## Table of band gap, mean nearest-neighbour distance and surface energy for films with (110) faces that contain iodine

This table covers 6 films with (110) faces that contain iodine. Its columns give the band gap, mean nearest-neighbour distance and surface energy. The numbers come from r2SCAN calculations run in VASP.

```
crystal       crystal structure    film  band gap (eV)  mean nearest-neighbour distance (Å)  surface energy (J/m²)
Cs2IBr(110)              P4/mmm   6.2 Å           4.41                                 3.71                    0.1
TlI(110)              CsCl type  11.9 Å           2.21                                 3.53                    0.1
Rb2ICl(110)              P4/mmm  11.7 Å           4.28                                 3.47                    0.1
RbKIBr(110)              P4/mmm  13.8 Å           4.73                                 3.46                    0.1
NaI(110)              rock salt  11.3 Å           3.92                                 3.14                    0.2
CsTlICl(110)               P4mm   6.8 Å           3.88                                 3.12                    0.1
```

Let us start with the band gap. RbKIBr(110) has the largest band gap in the table, at 4.73 eV. TlI(110) has the smallest, at 2.21 eV. The band gap does not rise or fall in any clear way with the mean nearest-neighbour distance. For these crystals, the two seem unrelated.